The table lists the minimum direct gaps of 12 crystals that contain oxygen, calculated with optB88-vdW in VASP 6.6.1. The geometries used here were relaxed with PBE in an earlier step. Unlike the other columns, the mean atomic mass follows directly from the formula.

| crystal | structure | mean atomic mass (u) | minimum direct gap (eV) |
|---|---|---|---|
| Ba2TaBiO6 | Fm-3m | 76.06 | 2.74 |
| La3Ti2N3O4 | Immm | 51.54 | 1.05 |
| SrLi2Nb2O7 | Cmcm | 33.28 | 1.84 |
| TaBiO4 | Cmmm | 75.65 | 1.85 |
| AlBO3 | R-3c | 17.16 | 6.05 |
| Sc2AsPO8 | I-4m2 | 26.98 | 3.82 |
| GeO2 | P3_121 | 34.88 | 3.10 |
| ZrO2 | Pnma | 41.07 | 3.01 |
| Na2MoO4 | Cmcm | 29.42 | 4.44 |
| MgSiO3 | P2_1/c | 20.08 | 4.72 |
| ZrO2 | rutile | 41.07 | 3.57 |
| LaNbO4 | I4_1/a | 49.30 | 4.23 |

As the mean atomic mass increases, the minimum direct gap mostly decreases. Compare LaNbO4 with SrLi2Nb2O7: the mean atomic mass is 49.30 u against 33.28 u, while the minimum direct gap is 4.23 eV against 1.84 eV, so LaNbO4 has the larger minimum direct gap despite the higher mean atomic mass. AlBO3 has the largest minimum direct gap, 6.05 eV, while La3Ti2N3O4 has the smallest, 1.05 eV.